Point defects in crystals that contain germanium, with calculated distance to the site's neighbours, change in volume per atom and substitution energy

Calculations with SevenNet-l3i5+D3(BJ) in SevenNet 0.13.0 gave the distance to the site's neighbours, change in volume per atom and substitution energy of 11 point defects in crystals that contain germanium, which are collected in the table.

| crystal | crystal structure | defect | mean distance to neighbours (Å) | change in volume (%) | substitution energy (eV) |
|---|---|---|---|---|---|
| Ge2SiN4 | I-42d | Ga-doped, cell of 28 atoms | 1.92 | 0.9 | 0.4 |
| Si3Ge3N8 | Pm | In-doped, cell of 28 atoms | 2.05 | 5.8 | 5.3 |
| ZrGe3O8 | Immm | Hf-doped, cell of 24 atoms | 2.06 | 3.5 | -5.4 |
| GeSn3O8 | Immm | Sb-doped, cell of 24 atoms | 2.07 | 1.5 | 1.3 |
| Si3Ge2SnN8 | C2 | In-doped, cell of 28 atoms | 2.10 | 4.9 | 4.5 |
| La2MgGeO6 | R-3 | In-doped, cell of 40 atoms | 2.12 | 3.6 | 2.8 |
| Y2SiGeO7 | Cm | Cl-doped, cell of 33 atoms | 2.13 | 2.8 | 3.8 |
| GeSnO4 | P-42_1m | Bi-doped, cell of 24 atoms | 2.18 | 3.2 | 2.8 |
| GeS2 | P4_2/nmc | Cr-doped, cell of 24 atoms | 2.21 | -1.8 | 0.1 |
| Ge | P6_3/mmc | As-doped, cell of 36 atoms | 2.53 | 0.2 | 0.2 |
| Ca3GeO | Pm-3m | P-doped, cell of 40 atoms | 2.56 | 4.9 | 6.2 |

The data show that a higher substitution energy is usually found alongside a larger change in volume per atom. Against the tendency, Hf-doped ZrGe3O8 shows a larger change in volume per atom than Ga-doped Ge2SiN4 (3.5 % against 0.9 %) together with a lower substitution energy (-5.4 eV against 0.4 eV). The substitution energy ranges from -5.4 eV for Hf-doped ZrGe3O8 to 6.2 eV for P-doped Ca3GeO.

Energies are stated for neutral defects, where atoms are exchanged with the pure elements.